# Crystals of two elements compared by elastic constant C44 and density of states near the Fermi level

We take 18 crystals of two elements and compare their elastic constant C44 and density of states near the Fermi level, calculated with PBEsol using the unnamed code.

| crystal | structure | C44 (GPa) | DOS within 0.2 eV of the Fermi level (states/eV per atom) |
|---|---|---|---|
| Ti5Cu3 | P4/mmm | 85.08 | 0.8 |
| ScCu2 | I4/mmm | 55.71 | 0.4 |
| Ta2In3 | P4/m | 63.14 | 0.6 |
| MgTi | CsCl type | 78.71 | 0.8 |
| ScIr2 | cubic Laves | 137.36 | 0.6 |
| HfH2 | I4/mmm | 43.56 | 0.2 |
| Pt3Ru2 | R-3m | 78.56 | 1.0 |
| Al3Mo4 | P6/mmm | 83.22 | 0.6 |
| AlCu8 | I4/mmm | 92.09 | 0.3 |
| V7Fe | I4/mmm | 36.17 | 1.1 |
| FePd | CsCl type | 84.45 | 1.4 |
| V4Pd5 | I4/mmm | 72.45 | 1.2 |
| PtRu5 | P-6m2 | 139.53 | 0.9 |
| YSn3 | Cu3Au type | 32.39 | 0.5 |
| Nb5W2 | I4/mmm | 41.53 | 0.9 |
| NbPt3 | Cu3Au type | 98.12 | 1.3 |
| AgPd | P4/mmm | 75.74 | 0.4 |
| Ta8Co | I4/mmm | 67.49 | 0.9 |

Sorting by density of states near the Fermi level does not put the elastic constant C44 in any recognisable order. The highest elastic constant C44 belongs to PtRu5, at 139.53 GPa, and the lowest elastic constant C44 to YSn3, at 32.39 GPa.